### Crystals that contain tantalum: minimum optical phonon frequency, elastic constant C11 and maximum zone-centre phonon frequency without LO shift

For 7 crystals that contain tantalum I calculated the minimum optical phonon frequency, elastic constant C11 and maximum zone-centre phonon frequency without LO shift with MACE-MPA-0, using MACE, and collected the results below.

```
crystal    structure  min. optical phonon at Γ (cm⁻¹)  C11 (GPa)  max. phonon at Γ, no LO shift (cm⁻¹)
ZrTaPb2O6      Fm-3m                          −111.53        253                                   673
Ti3TaC4        Pm-3m                           183.07        650                                   599
TaCrAlC       P6_3mc                            67.71        339                                   551
TaWSi2Ge2       P4mm                            93.17        298                                   305
TaWGe2        P4/mmm                          −134.92        170                                   225
TiTaCo          P3m1                           124.40        191                                   186
Ta4AsBr         P4mm                            42.84        143                                   150
```

The elastic constant C11 runs from 143 GPa for Ta4AsBr up to 650 GPa for Ti3TaC4. There is a rough trend. A higher elastic constant C11 usually comes with a higher maximum zone-centre phonon frequency without LO shift. Compare TaCrAlC and ZrTaPb2O6: TaCrAlC has an elastic constant C11 of 339 GPa and ZrTaPb2O6 one of 253 GPa, so TaCrAlC has the higher elastic constant C11. Its maximum zone-centre phonon frequency without LO shift is lower, though: 551 cm⁻¹ for TaCrAlC, 673 cm⁻¹ for ZrTaPb2O6. A negative number in the phonon table marks an imaginary frequency. That means the structure is not stable in this form. Whether all of these crystals can be made is not something these calculations show. A few exist only on paper.